Table of band gap and mean nearest-neighbour distance for crystals that contain sulfur

I used VASP 6.6.1 with optB88-vdW to calculate the band gap and mean nearest-neighbour distance of 19 crystals that contain sulfur, and the table lists the results.

```
crystal              band gap (eV)  mean nearest-neighbour distance (Å)
LuS (rock salt)              0.000                                 2.69
Sn4TeSeS2 (C2/m)             0.000                                 2.97
Zr2SO (P-6m2)                0.000                                 2.46
Li2S (antifluorite)          3.459                                 2.47
AlGaW2S8 (Cm)                0.000                                 2.34
AlWS4 (C2/m)                 0.000                                 2.33
GeSnSeS3 (Pm)                0.371                                 2.52
CdS (WC type)                0.000                                 2.78
Al2TeS (P4/mmm)              0.000                                 2.80
ScTlS2 (P6_3/mmc)            0.949                                 2.75
ZrHfSO (P-6m2)               0.000                                 2.45
AlWS4 (Cmmm)                 0.000                                 2.37
ScCuSO (Pmm2)                0.227                                 2.12
ZrHfSO (P3m1)                0.000                                 2.44
Sn4TeSe2S (P4/mmm)           0.000                                 2.97
CdS (rock salt)              0.152                                 2.75
PbS (rock salt)              0.482                                 2.99
Co3Pb2S2 (R-3m)              0.000                                 2.34
BeAu2SnS4 (I-4)              0.000                                 2.27
```

At 2.99 Å, the mean nearest-neighbour distance of PbS is the largest in the set. The smallest mean nearest-neighbour distance belongs to ScCuSO, with 2.12 Å. Sorting the crystals by band gap does not bring their mean nearest-neighbour distances into any recognizable pattern.